Distance to the site's neighbours and change in volume per atom of point defects in crystals that contain lithium

Here we look at 13 point defects in crystals that contain lithium. For each one, the distance to the site's neighbours and change in volume per atom were computed with MACE-MPA-0+D3(BJ), using MACE, and the results are collected in the table.

| crystal | crystal structure | defect | mean distance to neighbours (Å) | change in volume (%) |
|---|---|---|---|---|
| Cs2LiYCl6 | Fm-3m | Rb-doped, cell of 40 atoms | 3.66 | −0.636 |
| Li3Sb | P6_3/mmc | 1.85% Mg | 2.93 | −0.096 |
| LiMgP | P-62m | 5.56% Te | 2.83 | 1.995 |
| KLiTe | P4/nmm | As-doped, −1% biaxial strain in the (001) plane, cell of 24 atoms | 2.66 | −1.371 |
| Li5CuCl6 | P3m1 | Na-doped, cell of 36 atoms | 2.63 | 1.929 |
| LiCuAg6O4 | I222 | As-doped, cell of 24 atoms | 2.40 | 3.625 |
| NaLi4F5 | I4/mmm | Cd-doped, cell of 50 atoms | 2.22 | 2.551 |
| LiNbO2 | P6_3/mmc | Zr-doped, +1% biaxial strain in the (0001) plane, cell of 32 atoms | 2.20 | 0.156 |
| NaLiNb2Br12 | Pc | S-doped, cell of 32 atoms | 2.18 | −0.421 |
| LiNbZnO4 | P4_122 | Ta-doped, cell of 28 atoms | 2.01 | −0.079 |
| LiF | I4/mmm | 25% O, −1.6% biaxial strain in the (001) plane | 2.00 | 0.811 |
| Li2NbCo3O8 | P6_3mc | V-doped, cell of 28 atoms | 1.93 | 6.130 |
| Li2AlGaO4 | C222_1 | Si-doped, cell of 32 atoms | 1.66 | −1.420 |

Scanning the distance to the site's neighbours column, you will find the largest value for Rb-doped Cs2LiYCl6, at 3.66 Å, and the smallest for Si-doped Li2AlGaO4, at 1.66 Å. If you look for a link between distance to the site's neighbours and change in volume per atom here, you will not find a clear one. As-doped KLiTe and Na-doped Li5CuCl6 have nearly the same distance to the site's neighbours, 2.66 Å and 2.63 Å, but clearly different change in volume per atom: −1.371 % against 1.929 %.